Table of minimum optical phonon frequency, elastic constant C12, density and elastic constant C33 across crystals of space group I-4 that contain selenium

Using PET-OMat-S+D3(BJ) in UPET 0.3.1, we computed the minimum optical phonon frequency, elastic constant C12, density and elastic constant C33 of 11 crystals of space group I-4 that contain selenium. The table summarizes what came out.

| crystal | min. optical phonon at Γ (cm⁻¹) | C12 (GPa) | density (g/cm³) | C33 (GPa) |
|---|---|---|---|---|
| Al4SeC2S | 159.5 | 76 | 3.21 | 161.3 |
| Ga4SeC2S | 103.4 | 65 | 5.25 | 158.6 |
| ZnCu2GeSe4 | 53.8 | 56 | 5.58 | 86.8 |
| TiCu2PbSe4 | 28.1 | 52 | 5.90 | 62.0 |
| Cu2SiPbSe4 | 22.6 | 45 | 5.82 | 72.5 |
| Cu2SnPbSe4 | 17.6 | 43 | 6.04 | 54.6 |
| Cd5Te4Se | 36.8 | 33 | 5.72 | 50.6 |
| Mg5Te4Se | 54.6 | 31 | 3.76 | 47.0 |
| ZnAlGaSe4 | 78.2 | 30 | 4.79 | 69.3 |
| Hg5Te4Se | 22.2 | 30 | 7.78 | 50.0 |
| LiGeBSe4 | 71.4 | 12 | 4.39 | 50.5 |

The highest elastic constant C33 in the table belongs to Al4SeC2S, and the lowest elastic constant C33 belongs to Mg5Te4Se. Sorting by elastic constant C33 and by elastic constant C12 gives broadly similar orders, since crystals with a higher elastic constant C33 tend to have a higher elastic constant C12. A counterexample: ZnAlGaSe4 (elastic constant C33 69.3 GPa, elastic constant C12 30 GPa) and Cd5Te4Se (elastic constant C33 50.6 GPa, elastic constant C12 33 GPa). The elastic constant C33 of ZnAlGaSe4 is higher, yet its elastic constant C12 is lower. LiGeBSe4 and Mg5Te4Se are a further exception. The elastic constant C33 is higher for LiGeBSe4 (50.5 GPa) than for Mg5Te4Se (47.0 GPa), but the elastic constant C12 does not follow, since 12 GPa for LiGeBSe4 is lower than 31 GPa for Mg5Te4Se. Group the rows into the 3 crystals that contain tellurium and the rest. The first group has a mean elastic constant C33 of 49.2 GPa, the second a mean of 89.5 GPa.